Calculated minimum direct gap and mean nearest-neighbour distance of crystals that contain nitrogen

The table below lists the minimum direct gap and mean nearest-neighbour distance of 16 crystals that contain nitrogen. All values were calculated with LDA in SIESTA.

| crystal | structure | minimum direct gap (eV) | mean nearest-neighbour distance (Å) |
|---|---|---|---|
| PNO | Cc | 5.481 | 1.58 |
| Si3N4 | Fd-3m | 3.318 | 1.80 |
| Al6AsN5 | P31m | 3.097 | 1.93 |
| CuCSN | P6_3mc | 2.616 | 1.47 |
| YAlN2 | P3m1 | 2.579 | 1.97 |
| MgZrN2 | R-3m | 2.018 | 2.22 |
| Al2GaInN4 | Amm2 | 1.984 | 1.92 |
| SiGe5N8 | F-43m | 1.790 | 1.88 |
| Hf3N4 | I-43d | 1.766 | 2.03 |
| Zr3N4 | I-43d | 1.520 | 2.05 |
| Sc2InN3 | C2/c | 1.467 | 2.20 |
| ZrPbN2 | R-3m | 1.181 | 2.34 |
| Sc3Al2N5 | Immm | 0.975 | 2.09 |
| Zr5SiN8 | F-43m | 0.809 | 2.00 |
| Sr2ZnN2 | I4/mmm | 0.716 | 2.09 |
| Li5AlTeN2 | P4/mmm | 0.514 | 2.07 |

The minimum direct gap ranges from 0.514 eV for Li5AlTeN2 to 5.481 eV for PNO. Broadly speaking, the minimum direct gap decreases as the mean nearest-neighbour distance increases in this set, so that a larger mean nearest-neighbour distance generally means a smaller minimum direct gap. Not every crystal fits this picture. For MgZrN2 the mean nearest-neighbour distance is 2.22 Å, which is larger than the 2.00 Å of Zr5SiN8, but for Zr5SiN8 the minimum direct gap is 0.809 eV, and that of MgZrN2, 2.018 eV, is larger.